# Crystals that contain beryllium: band gap, density and mean nearest-neighbour distance

Calculations with r2SCAN in the unnamed code gave the band gap, density and mean nearest-neighbour distance of 9 crystals that contain beryllium, which are listed here. Unlike the other columns, the mean atomic mass follows directly from the formula.

```
crystal     structure  band gap (eV)  density (g/cm³)  mean nearest-neighbour distance (Å)  mean atomic mass (u)
BeTe      zinc blende            2.4              5.0                                 2.45                    68
Zn3BeTe4        P-43m            2.3              5.5                                 2.54                    89
ZnBe3Te4        P-43m            2.3              5.2                                 2.49                    75
ZnBeTeSe        I-4m2            2.1              5.1                                 2.38                    70
ZnBeTe2         P-4m2            2.1              5.4                                 2.52                    82
ZnBeTeSe       P222_1            2.0              5.2                                 2.38                    70
ZnBeTeSe         Ima2            2.0              5.1                                 2.37                    70
ZnBeTeSe         Pmm2            1.9              5.2                                 2.39                    70
ZnBe6Ni          R-3m            0.0              4.2                                 2.19                    22
```

Zn3BeTe4 shows the largest mean nearest-neighbour distance, 2.54 Å, while ZnBe6Ni shows the smallest mean nearest-neighbour distance, 2.19 Å. In most cases, a higher mean atomic mass goes with a larger mean nearest-neighbour distance. ZnBeTeSe (I-4m2) and BeTe run against this tendency: ZnBeTeSe (I-4m2) has the higher mean atomic mass (70 u against 68 u), yet its mean nearest-neighbour distance is smaller (2.38 Å against 2.45 Å).